In this experiment the defect formation energy and outward shift of the neighbours of 11 point defects in crystals that contain selenium were computed with MACE-MPA-0+D3(BJ), and MACE was used for all runs. The table collects the results.

| crystal | crystal structure | defect | defect formation energy (eV) | mean outward shift of neighbours (Å) |
|---|---|---|---|---|
| HfSe2 | CdI2 type | Hf vacancy, −0.5% biaxial strain in the (0001) plane, cell of 26 atoms | 2.069 | 0.002 |
| Bi4Se3 | R-3m | Bi vacancy (next to 6 Se), cell of 27 atoms | 0.314 | 0.074 |
| Sb2Se3 | Pnma | Sb-on-Se antisite (3-fold site), cell of 40 atoms | 1.694 | 0.002 |
| In2CuAgSe4 | I-4 | Ag vacancy, cell of 31 atoms | 0.183 | -0.250 |
| Ga4Se3S | P3m1 | Ga vacancy (site 4 of 4), cell of 31 atoms | 2.424 | -0.455 |
| SnSeS | P3m1 | S vacancy, cell of 26 atoms | 1.830 | 0.100 |
| Al2SeS | R3m | Al vacancy (site 1 of 4), cell of 31 atoms | 1.982 | -0.666 |
| ZrHfTi2Se8 | Pm | Ti vacancy (site 1 of 2), cell of 23 atoms | 4.155 | -0.068 |
| MoSeS | P-3m1 | S-on-Mo antisite (next to 6 Se), cell of 36 atoms | 4.098 | 0.007 |
| SnSe2 | – | Se vacancy, sheet, cell of 35 atoms | 1.308 | 0.234 |
| Mo4Te2Se5S | Pm | S-on-Te antisite (site 1 of 2), cell of 24 atoms | -1.155 | -0.053 |

In these data the defect formation energy does not follow the outward shift of the neighbours in any evident way.